### The mean nearest-neighbour distance and formation energy of crystals that contain germanium from calculation

Collected below are the mean nearest-neighbour distance and formation energy of 18 crystals that contain germanium, obtained from PBE calculations carried out with VASP 6.6.1.

```
crystal             mean nearest-neighbour distance (Å)  formation energy (eV/atom)
GeSnO3 (Amm2)                                      1.98                      −1.231
CdAu2Ru2Ge (P-6m2)                                 2.66                       0.279
GeSnSb2Te4Se (Cm)                                  2.86                      −0.129
HfTa3Si3Ge (Pm)                                    2.55                      −0.407
Si2Ge (P-3m1)                                      2.39                       0.019
ZrHfSiGeO8 (Pm)                                    1.92                      −2.710
GePbAsN (P3m1)                                     2.28                       0.224
Ca9GeSn2O3 (P-3m1)                                 2.60                      −1.608
GeO2 (C2)                                          1.76                      −1.585
Zr2SiGeO8 (Cmmm)                                   1.89                      −2.636
Au2GePbSe4 (I-4)                                   2.57                      −0.135
Pt6Si3Ge (C2/m)                                    2.51                      −0.590
FeGe (P6/mmm)                                      2.48                      −0.127
CoNiSiGe (Pm)                                      2.31                      −0.386
Al4GeC2 (R3m)                                      2.14                       0.117
Ba2Ge (Pnma)                                       3.37                      −0.489
SiGe4C3 (P3m1)                                     1.93                       0.366
Ta2AlGe (Immm)                                     2.71                      −0.131
```

Of the crystals listed, SiGe4C3 has the highest formation energy, at 0.366 eV/atom, and ZrHfSiGeO8 the lowest, at −2.710 eV/atom. The formation energy gives little indication of the mean nearest-neighbour distance here. Taken together, the 5 crystals that contain oxygen reach a mean formation energy of −1.954 eV/atom. For the remaining crystals the mean is −0.107 eV/atom. It should be kept in mind that calculations like these cannot tell whether all of the crystals can be made. Several exist only on paper.